# Crystals that contain copper, calculated Poisson's ratio, Young's modulus and Debye temperature

We ran MACE-MPA-0 calculations in MACE for 17 crystals that contain copper and report their Poisson's ratio, Young's modulus and Debye temperature in the following table.

| crystal | Poisson's ratio | Young's modulus (GPa) | elastic Debye temperature (K) |
|---|---|---|---|
| GaCuSn2O6 (R3) | 0.35 | 136.79 | 408.31 |
| CdCu2GeTe4 (P1) | 0.36 | 31.40 | 153.57 |
| BaCuO2 (Pmma) | 0.33 | 83.82 | 303.37 |
| Co2NiCu (R3m) | 0.29 | 224.66 | 464.24 |
| CuPtRuMo9 (P4mm) | 0.43 | 94.78 | 235.80 |
| Co2NiCu3Ir2 (P1) | 0.32 | 208.44 | 360.47 |
| ZnCu5O6 (Amm2) | 0.34 | 92.30 | 360.71 |
| InNi2CuSb (P3m1) | 0.31 | 118.56 | 302.65 |
| Cu4Hg2GeSnSe8 (Amm2) | 0.34 | 48.44 | 195.81 |
| NiCuSn2 (P3m1) | 0.32 | 91.96 | 261.55 |
| Cu5W (P6_322) | 0.37 | 139.86 | 310.46 |
| Ni2Cu3Ag (Amm2) | 0.32 | 145.09 | 351.12 |
| CoCu3Pt2 (P3m1) | 0.33 | 187.53 | 324.73 |
| CuAg2Sn (Pmn2_1) | 0.39 | 49.11 | 177.83 |
| GdYCuO4 (Cmcm) | 0.32 | 158.96 | 420.24 |
| NiCu2Ir (P3m1) | 0.33 | 193.06 | 345.79 |
| AlCoCu2 (R3m) | 0.33 | 138.33 | 388.64 |

The Debye temperature and the Young's modulus broadly follow each other in this table: where one is higher, the other is mostly higher. An example that does not fit is GaCuSn2O6, whose Debye temperature (408.31 K) is higher than that of CoCu3Pt2 (324.73 K), although its Young's modulus (136.79 GPa) is lower than that of CoCu3Pt2 (187.53 GPa).